In this exercise we look at 14 films with (11-20) faces. For each one, the band gap, surface energy and electron affinity were calculated with r2SCAN, using VASP.

```
crystal             crystal structure    film  band gap (eV)  surface energy (J/m²)  electron affinity (eV)
Li2HCl(11-20)                    R-3m   5.0 Å           4.01                   0.43                     1.3
Al2O3(11-20)                      R3m   6.0 Å           4.83                   1.31                     2.1
LiTaO3(11-20)                     R3c   5.2 Å           4.43                   1.21                     2.2
BaAgAs(11-20)                P6_3/mmc   9.1 Å           0.70                   0.77                     2.7
ScTlS2(11-20)                P6_3/mmc   9.3 Å           1.69                   0.64                     2.8
AlBPN(11-20)                     P3m1  11.1 Å           1.86                   1.39                     3.2
HgCdTe2(11-20)                    R3m   4.7 Å           1.90                   0.17                     3.5
MgCdS2(11-20)                    P3m1  10.2 Å           2.87                   0.53                     3.6
Hg5Te2S3(11-20)                   R3m   4.4 Å           1.65                   0.09                     3.8
BeCdHgSe3(11-20)                 P3m1   4.1 Å           2.36                   0.15                     3.8
CsCd4As3(11-20)                  R-3m   6.7 Å           0.28                   0.43                     3.8
AlGa2In2Sb5(11-20)                R3m   6.8 Å           0.35                   0.52                     4.5
B5SbAs4(11-20)                    R3m   6.9 Å           0.63                   1.37                     4.7
NaBiO3(11-20)                     R-3   5.6 Å           1.43                   0.82                     5.5
```

The band gap ranges from 0.28 eV for CsCd4As3(11-20) up to 4.83 eV for Al2O3(11-20). Now compare band gap with electron affinity. On the whole, the crystals with a larger band gap are the ones whose electron affinity is smaller. An exception appears with BeCdHgSe3(11-20) and BaAgAs(11-20). Although BeCdHgSe3(11-20) has the larger band gap (2.36 eV against 0.70 eV), its electron affinity of 3.8 eV is larger than the 2.7 eV of BaAgAs(11-20). Among the crystals, 3 contain arsenic. Their band gap averages 0.54 eV, and that of the other crystals averages 2.49 eV.